The table below gives the density of states near the Fermi level and work function for 9 films that contain tin. All values were obtained from PBE calculations carried out in GPAW. Structural relaxation had been carried out separately with PBEsol before the properties were computed.

```json
[
  {"crystal": "CdAuSn2(10-10)", "crystal structure": "P-3m1", "film": "15.6 Å", "DOS within 0.2 eV of the Fermi level (states/eV per atom)": 0.38, "work function (eV)": 4.081},
  {"crystal": "SnBi(001)", "crystal structure": "Cmce", "film": "9.7 Å", "DOS within 0.2 eV of the Fermi level (states/eV per atom)": 0.54, "work function (eV)": 3.889},
  {"crystal": "Si4Ge3SnC2(010)", "crystal structure": "Cm", "film": "5.5 Å", "DOS within 0.2 eV of the Fermi level (states/eV per atom)": 0.37, "work function (eV)": 4.785},
  {"crystal": "Cu3Sn(100)", "crystal structure": "Pmmn", "film": "8.5 Å", "DOS within 0.2 eV of the Fermi level (states/eV per atom)": 0.26, "work function (eV)": 4.392},
  {"crystal": "NaSnS2(11-20)", "crystal structure": "R-3m", "film": "5.8 Å", "DOS within 0.2 eV of the Fermi level (states/eV per atom)": 0.32, "work function (eV)": 4.521},
  {"crystal": "ScCoSn(110)", "crystal structure": "Fmmm", "film": "4.6 Å", "DOS within 0.2 eV of the Fermi level (states/eV per atom)": 0.81, "work function (eV)": 3.702},
  {"crystal": "Al4Cu3Sn2(110)", "crystal structure": "–", "film": "12 Å, Sn at the surface", "DOS within 0.2 eV of the Fermi level (states/eV per atom)": 0.32, "work function (eV)": 4.218},
  {"crystal": "HfSn(11-20)", "crystal structure": "R-3m", "film": "8.0 Å", "DOS within 0.2 eV of the Fermi level (states/eV per atom)": 0.51, "work function (eV)": 3.640},
  {"crystal": "CuSn(11-20)", "crystal structure": "NiAs type", "film": "8.2 Å", "DOS within 0.2 eV of the Fermi level (states/eV per atom)": 0.44, "work function (eV)": 4.467}
]
```

The work function ranges from 3.640 eV for HfSn(11-20) to 4.785 eV for Si4Ge3SnC2(010). In general, the work function decreases as the density of states near the Fermi level increases, so that a higher density of states near the Fermi level mostly goes with a smaller work function. Comparing Si4Ge3SnC2(010) and Cu3Sn(100) shows a deviation from this behaviour, since Si4Ge3SnC2(010) combines a higher density of states near the Fermi level (0.37 states/eV per atom against 0.26 states/eV per atom) with a work function that is larger (4.785 eV against 4.392 eV). A similar inversion also appears for CuSn(11-20) relative to Al4Cu3Sn2(110): its density of states near the Fermi level is higher (0.44 states/eV per atom against 0.32 states/eV per atom), while its work function of 4.467 eV is larger than the value of 4.218 eV obtained for Al4Cu3Sn2(110).